## Comparing Young's modulus, density, volume per atom and longitudinal speed of sound across crystals of four elements

This table gives calculated Young's modulus, density, volume per atom and longitudinal speed of sound for 8 crystals of four elements. All values come from PET-MAD-S 1.6 calculations that we run in UPET.

```
crystal,Young's modulus (GPa),density (g/cm³),volume per atom (Å³),longitudinal speed of sound (km/s)
Li3TlTeSe2 (P4/mmm),45.2,4.544,26.665,3.54
Y3Ag3SiPb2 (P-62m),105.9,8.276,23.025,4.00
ZrTi2VC4 (Pmmm),404.2,5.579,10.638,9.07
Ti3Al2Mo3C4 (P-3m1),262.7,5.944,12.420,7.15
SnPb2TeS2 (P3m1),61.5,6.999,28.663,3.40
Ti2VCN2 (P3m1),385.9,5.485,9.420,9.21
Mg2Cd3Te4S (Cm),36.1,4.792,32.166,3.47
Ca12As3PN4 (Pm),105.0,3.107,21.184,6.22
```

The highest longitudinal speed of sound we find is that of Ti2VCN2, 9.21 km/s, and the lowest longitudinal speed of sound is that of SnPb2TeS2, 3.40 km/s. The longitudinal speed of sound and the volume per atom mostly move in opposite directions: a higher longitudinal speed of sound usually comes with a smaller volume per atom. Compared with SnPb2TeS2, Mg2Cd3Te4S goes against the trend. It has a higher longitudinal speed of sound, 3.47 km/s instead of 3.40 km/s, and still its volume per atom of 32.166 Å³ is larger than the 28.663 Å³ of SnPb2TeS2. The mean longitudinal speed of sound is 8.48 km/s for the 3 crystals that contain carbon, compared with 4.13 km/s for the rest of the table.